## Table of electron affinity and ionisation energy, films that contain gallium

For 13 films that contain gallium, electron affinity and ionisation energy were calculated with LDA, using CP2K. The results are tabulated below. Before this step, each structure was relaxed with PBEsol.

| crystal | crystal structure | film | electron affinity (eV) | ionisation energy (eV) |
|---|---|---|---|---|
| AlGaO3(0001) | R-3 | 4.4 Å | 3.48 | 6.31 |
| GaBAs2(11-20) | R3m | 3.7 Å | 4.15 | 5.56 |
| AlGa2N3(11-20) | P3m1 | 4.7 Å | 4.40 | 5.72 |
| AlGa2In2As5(11-20) | R3m | 6.2 Å | 4.83 | 5.12 |
| AlGaInN3(100) | C2/m | 7.5 Å | 6.60 | 6.67 |
| Ga5As2P3(11-20) | R3m | 3.9 Å | 3.89 | 5.52 |
| KGaF4(100) | I-4m2 | 7.4 Å | 4.14 | 8.97 |
| GaCuSeS(010) | Cc | 3.8 Å | 3.84 | 5.79 |
| Ga3AlAs4(11-20) | R3m | 10.0 Å | 4.37 | 5.07 |
| Al2Ga2InSb5(11-20) | R3m | 8.8 Å | 4.17 | 4.83 |
| GaInP2(100) | Pmn2_1 | 8.0 Å | 3.98 | 5.61 |
| AlGa2InSb4(11-20) | P3m1 | 11.0 Å | 4.05 | 4.90 |
| GaN(110) | zinc blende | 6.4 Å | 4.53 | 6.14 |

The highest ionisation energy in the table belongs to KGaF4(100) (8.97 eV), the lowest to Al2Ga2InSb5(11-20) (4.83 eV). The table gives no clear connection between electron affinity and ionisation energy.